We ran PBEsol calculations in Quantum ESPRESSO 7.5 on 18 crystals that contain ruthenium, and the table shows the resulting mean nearest-neighbour distance and formation energy. Unlike the other columns, the mean atomic mass comes straight from the formula rather than from the calculations.

\begin{tabular}{lrrr}
\hline
crystal & mean nearest-neighbour distance (Å) & mean atomic mass (u) & formation energy (eV/atom) \\
\hline
Ru3As (Pm-3n) & 2.48 & 94.5 & 0.56 \\
Co3Ru2Si10 (R-3m) & 2.32 & 44.0 & -0.46 \\
AlCuIrRu (P4mm) & 2.53 & 96.0 & -0.17 \\
Co2RhRu (P4/mmm) & 2.55 & 80.5 & 0.15 \\
Ru2Si3 (P-4c2) & 2.32 & 57.3 & -0.67 \\
ZrRuPb2O6 (P4/mmm) & 2.16 & 70.3 & -1.72 \\
Ru2SiSn (P-6m2) & 2.57 & 87.2 & 0.00 \\
NiRhRu (I4mm) & 2.56 & 87.6 & 0.08 \\
Co2Rh2Ru (I4/mmm) & 2.53 & 85.0 & 0.06 \\
Al3CoNiRu (P4mm) & 2.49 & 49.9 & -0.63 \\
LaRu2Si2 (I4/mmm) & 2.54 & 79.4 & -0.89 \\
CoNiRu2 (R-3m) & 2.54 & 79.9 & 0.18 \\
RuSn2 (I4/mcm) & 2.77 & 112.8 & -0.19 \\
NbRuP (half-Heusler) & 2.51 & 75.0 & -0.60 \\
PdRuSn8 (I-4c2) & 2.75 & 115.7 & -0.21 \\
AlRu2O4 (spinel) & 1.88 & 41.9 & -1.29 \\
Al3NiRu2 (Cmmm) & 2.52 & 57.0 & -0.70 \\
RuMo2N3 (P-6m2) & 2.12 & 55.8 & -0.20 \\
\hline
\end{tabular}

RuSn2 shows the largest mean nearest-neighbour distance in this set, 2.77 Å, and AlRu2O4 the smallest, 1.88 Å. As a rule of thumb for this table, a higher mean atomic mass goes along with a larger mean nearest-neighbour distance, though not in every case. The tendency does not hold for Ru3As and LaRu2Si2. Although the mean atomic mass of Ru3As is higher (94.5 u against 79.4 u), its mean nearest-neighbour distance is smaller than that of LaRu2Si2 (2.48 Å against 2.54 Å). The same happens with ZrRuPb2O6 and Al3CoNiRu: although the mean atomic mass of ZrRuPb2O6 is higher (70.3 u compared with 49.9 u), the mean nearest-neighbour distance of ZrRuPb2O6 is smaller, at 2.16 Å against 2.49 Å for Al3CoNiRu.